Calculated substitution energy and distance to the site's neighbours for selenium-doped crystals that contain chlorine

PBEsol calculations in VASP 6.6.1 supplied the substitution energy and distance to the site's neighbours of the 9 selenium-doped crystals that contain chlorine in the following table.

| crystal | crystal structure | defect | substitution energy (eV) | mean distance to neighbours (Å) |
|---|---|---|---|---|
| CsRbSCl6 | F-43m | Se-doped, cell of 36 atoms | -1.06 | 2.41 |
| LiInAsCl | R3m | Se-doped, cell of 28 atoms | 1.73 | 2.50 |
| Na3ClO | Pm-3m | Se-doped, cell of 40 atoms | 2.42 | 3.11 |
| Cs2BrCl | P4/mmm | Se-doped, cell of 32 atoms | 3.28 | 3.68 |
| K2NaCl3 | P-3m1 | Se-doped, cell of 24 atoms | 3.54 | 3.20 |
| SnPbPCl | R3m | Se-doped, cell of 28 atoms | -0.48 | 2.99 |
| MgAg6Cl8 | Fm-3m | Se-doped, cell of 30 atoms | 1.15 | 2.65 |
| Cu4BrCl3 | P3m1 | Se-doped, cell of 32 atoms | 0.65 | 2.28 |
| Cd2PCl | R3m | Se-doped, +2.4% biaxial strain in the (0001) plane, cell of 28 atoms | 0.23 | 2.67 |

On the whole, the substitution energy is higher where the distance to the site's neighbours is larger. The tendency fails for Se-doped SnPbPCl relative to Se-doped LiInAsCl: the distance to the site's neighbours is larger for Se-doped SnPbPCl (2.99 Å, as against 2.50 Å), whereas the substitution energy is lower (-0.48 eV, as against 1.73 eV). The highest substitution energy belongs to Se-doped K2NaCl3 (3.54 eV) and the lowest to Se-doped CsRbSCl6 (-1.06 eV). The defects are neutral, and their energies refer to atoms exchanged with the pure elements.